What the table holds is the electron affinity, minimum direct gap and mean nearest-neighbour distance of 10 films with (010) faces, and every value comes from an r2SCAN calculation run in the unnamed plane-wave code.

```json
[
  {"crystal": "AlGaO3(010)", "crystal structure": "Cc", "film": "8.4 Å", "electron affinity (eV)": 3.671, "minimum direct gap (eV)": 3.8, "mean nearest-neighbour distance (Å)": 1.72},
  {"crystal": "AlBN2(010)", "crystal structure": "Pmc2_1", "film": "15.1 Å", "electron affinity (eV)": 2.845, "minimum direct gap (eV)": 2.6, "mean nearest-neighbour distance (Å)": 1.66},
  {"crystal": "BaSrZn2S2O2(010)", "crystal structure": "Amm2", "film": "5.8 Å", "electron affinity (eV)": 2.491, "minimum direct gap (eV)": 2.4, "mean nearest-neighbour distance (Å)": 2.19},
  {"crystal": "ZnGaAgSe3(010)", "crystal structure": "Cm", "film": "6.0 Å", "electron affinity (eV)": 3.952, "minimum direct gap (eV)": 2.0, "mean nearest-neighbour distance (Å)": 2.41},
  {"crystal": "CdGeN2(010)", "crystal structure": "Pna2_1", "film": "3.4 Å", "electron affinity (eV)": 4.106, "minimum direct gap (eV)": 1.8, "mean nearest-neighbour distance (Å)": 1.86},
  {"crystal": "Sc2InN3(010)", "crystal structure": "Immm", "film": "9.2 Å", "electron affinity (eV)": 2.577, "minimum direct gap (eV)": 1.8, "mean nearest-neighbour distance (Å)": 2.22},
  {"crystal": "Ge2SnTe2S(010)", "crystal structure": "Cm", "film": "8.4 Å", "electron affinity (eV)": 3.894, "minimum direct gap (eV)": 1.2, "mean nearest-neighbour distance (Å)": 2.59},
  {"crystal": "TiGeO4(010)", "crystal structure": "Cmmm", "film": "9.6 Å", "electron affinity (eV)": 6.575, "minimum direct gap (eV)": 1.2, "mean nearest-neighbour distance (Å)": 1.88},
  {"crystal": "NaCdSb(010)", "crystal structure": "Pnma", "film": "9.4 Å", "electron affinity (eV)": 3.215, "minimum direct gap (eV)": 0.7, "mean nearest-neighbour distance (Å)": 2.94},
  {"crystal": "TiPdSi2(010)", "crystal structure": "Pmc2_1", "film": "4.8 Å", "electron affinity (eV)": 4.482, "minimum direct gap (eV)": 0.3, "mean nearest-neighbour distance (Å)": 2.43}
]
```

As a rough rule in this table, a larger mean nearest-neighbour distance goes along with a smaller minimum direct gap, with some exceptions. One exception is ZnGaAgSe3(010) against TiGeO4(010): ZnGaAgSe3(010) has the larger mean nearest-neighbour distance (2.41 Å against 1.88 Å), yet its minimum direct gap is larger, 2.0 eV against 1.2 eV. Now ZnGaAgSe3(010) and TiPdSi2(010) are almost equal in mean nearest-neighbour distance, 2.41 Å and 2.43 Å, yet their minimum direct gap differs clearly, 2.0 eV against 0.3 eV. Nothing in the table has a mean nearest-neighbour distance above that of NaCdSb(010), 2.94 Å, or below that of AlBN2(010), 1.66 Å.